We ran AM05 calculations in SIESTA for 17 crystals of three elements, and the table gives their minimum direct gap, bulk modulus, elastic constant C44 and elastic constant C11.

```
crystal               minimum direct gap (eV)  bulk modulus (GPa)  C44 (GPa)  C11 (GPa)
CaClF (P4/nmm)                            5.8                55.2      32.35         98
BAsO4 (I-4)                               4.7                54.7      50.09        114
Mg2SeS (P-4m2)                            2.9                52.1      27.09         82
Li2GeN2 (I4/mmm)                          2.3                41.8       1.92         58
YAlN2 (R-3m)                              2.0               195.1     112.50        350
Zn2SeS (P-4m2)                            1.8                78.3      38.90        120
Be2TeS (P-4m2)                            1.7                77.4      62.83        157
Bi2SeO2 (I4/mmm)                          1.3                84.0      21.10        159
MgCd2Te3 (P6_3mc)                         1.2                35.5       9.93         54
CsK2P (Heusler)                           1.2                17.3      10.46         27
MgCd2Se3 (P6_3mc)                         1.2                47.7      13.49         69
BBiO4 (I-4)                               1.1                32.6      15.96         68
Na2Cd3Te4 (P-43m)                         1.0                30.1       8.07         41
VCoSi (half-Heusler)                      1.0               204.1     109.32        347
ZnCd3Se4 (P-43m)                          0.8                58.5      25.13         72
LiBiCl6 (R-3)                             0.2                17.5       8.02         24
Ga2SbP (P-4m2)                            0.2                61.1      47.14        121
```

For the elastic constant C11, the two ends of the table are LiBiCl6 at 24 GPa and YAlN2 at 350 GPa. Crystals with a higher elastic constant C11 mostly have a higher bulk modulus as well. An exception appears with BAsO4 (elastic constant C11 114 GPa, bulk modulus 54.7 GPa) and ZnCd3Se4 (elastic constant C11 72 GPa, bulk modulus 58.5 GPa): the crystal with the higher elastic constant C11, BAsO4, has the lower bulk modulus.